Lattice parameter b, density, volume per atom and lattice parameter c of crystals of space group P2/m that contain arsenic

The table below lists the lattice parameter b, density, volume per atom and lattice parameter c of 7 crystals of space group P2/m that contain arsenic, calculated with PBEsol in the unnamed code.

```
crystal      b (Å)  density (g/cm³)  volume per atom (Å³)  c (Å)
NaScZn4As4  4.0480              5.5                  19.1  7.076
Cr3FeAs4    3.6021              7.1                  14.9  6.127
MnCr3As4    3.5795              7.0                  15.2  6.216
Cr3CoAs4    3.5604              7.2                  14.8  6.172
Cr3MoAs4    3.5557              7.3                  15.7  6.187
TaMoAs4     3.3186              9.3                  17.1  8.624
NbMoAs4     3.3134              7.9                  17.1  8.648
```

The lattice parameter b ranges from 3.3134 Å for NbMoAs4 to 4.0480 Å for NaScZn4As4. A higher density mostly goes with a smaller lattice parameter b in this table. The trend does not hold for every pair. Cr3FeAs4 has the higher density (7.1 g/cm³ against 7.0 g/cm³), yet its lattice parameter b is larger than that of MnCr3As4 (3.6021 Å against 3.5795 Å). The mean lattice parameter b is 3.3959 Å over the 3 crystals that contain molybdenum and 3.6975 Å over the rest.